### Table of densities of states near the Fermi level for crystals of space group C2/m that contain nitrogen

Calculations with PBEsol in CP2K 2026.2 gave the densities of states near the Fermi level shown below for 10 crystals of space group C2/m that contain nitrogen. Structures: relaxed in advance with r2SCAN, not with the method used for these values. Unlike the other columns, the mean atomic mass is fixed by the formula alone.

```
crystal    mean atomic mass (u)  DOS within 0.2 eV of the Fermi level (states/eV per atom)
TiNbCN                       42                                                      0.358
Zr2HfTiN4                    58                                                      0.367
Zr2HfCrN4                    59                                                      0.420
Zr2HfMoN4                    64                                                      0.182
TaNb3N4                      64                                                      0.387
ZrHf2TiN4                    69                                                      0.361
ZrHf3N4                      85                                                      0.307
Hf4CN3                       96                                                      0.259
Hf3Ta2N5                     97                                                      0.296
Ta4Ru2N3                    108                                                      0.596
```

The density of states near the Fermi level ranges from 0.182 states/eV per atom for Zr2HfMoN4 to 0.596 states/eV per atom for Ta4Ru2N3. The density of states near the Fermi level does not follow the mean atomic mass in any clear way here. Mean density of states near the Fermi level: 0.313 states/eV per atom for the 7 crystals that contain hafnium, 0.447 states/eV per atom for the rest.

Some of these crystals exist only on paper, and calculations of this kind do not show which ones can be made.